The table covers 13 crystals of space group P-4m2. Its columns give the volume per atom and birefringence, computed with PBE in VASP 6.6.1.

```
crystal  volume per atom (Å³)  birefringence, extraordinary less ordinary index
Mg2SeS                   24.9                                            0.0024
Be2SeS                   15.9                                            0.0002
SiSnC2                   13.2                                            0.0454
ScAlN2                   12.6                                            0.0394
Ti3GeO8                  11.6                                           -0.0525
LuNbO4                   11.5                                           -0.4294
ZrHfO4                   11.4                                           -0.1388
LuTaO4                   11.3                                           -0.2951
GaAlN2                   11.2                                           -0.0066
ZrTiO4                   10.9                                           -0.3486
ScNbO4                   10.8                                           -0.4187
ScTaO4                   10.8                                           -0.2947
NbAlO4                   10.1                                           -0.3744
```

SiSnC2 has the highest birefringence in the table, at 0.0454. LuNbO4 has the lowest birefringence, at -0.4294. On the whole, a crystal with a larger volume per atom also has a higher birefringence. This is a tendency, not a law. Compare LuNbO4 and ScTaO4. LuNbO4 has the larger volume per atom, 11.5 Å³ against 10.8 Å³. But its birefringence, -0.4294, is lower than the -0.2947 of ScTaO4. Take the averages. The 8 crystals that contain oxygen come to -0.2940 in birefringence, and the rest to 0.0162.